## Formation energy, density and volume per atom of crystals that contain nitrogen

We calculate the formation energy, density and volume per atom of 11 crystals that contain nitrogen with MACE-MPA-0+D3(BJ), running MACE, and collect the results in this table. We derive the mean atomic mass from the chemical formula, not from the calculations.

```
crystal     structure  formation energy (eV/atom)  mean atomic mass (u)  density (g/cm³)  volume per atom (Å³)
NaNO3            R-3c                       −1.18                  17.0            2.233                 12.64
ScAl5N6           R32                       −1.49                  22.0            3.574                 10.22
YAl3N4         I4/mmm                       −1.20                  28.2            4.578                 10.24
ScAl3Ga2N6       C2/m                       −1.08                  29.1            5.261                  9.19
YSc2Al2N5         R3m                       −1.64                  30.3            4.726                 10.64
Sc5GaN6         P-6m2                       −1.69                  31.5            4.099                 12.78
Zr3Si3N8           R3                       −1.17                  33.6            4.821                 11.56
YSc7In4N12       I4mm                       −1.30                  43.0            5.941                 12.01
Ga2BiN3          Imm2                       −0.14                  65.1            7.812                 13.83
In4PN3         P6_3mc                       −0.03                  66.5            6.263                 17.64
Ga6As5N          P31m                       −0.28                  67.2            5.439                 20.53
```

In4PN3 has the highest formation energy in the table, at −0.03 eV/atom, and Sc5GaN6 has the lowest, at −1.69 eV/atom. The data show a tendency for the density to follow the formation energy, so crystals with a higher formation energy mostly show a higher density. NaNO3 and YSc2Al2N5 run against this tendency: NaNO3 has the higher formation energy (−1.18 eV/atom against −1.64 eV/atom), yet its density is lower (2.233 g/cm³ against 4.726 g/cm³). Averaged over the 5 crystals that contain scandium, the formation energy comes to −1.44 eV/atom. The other crystals give a mean of −0.67 eV/atom. NaNO3 and Zr3Si3N8 match closely in formation energy (−1.18 eV/atom against −1.17 eV/atom) and still differ clearly in density (2.233 g/cm³ against 4.821 g/cm³).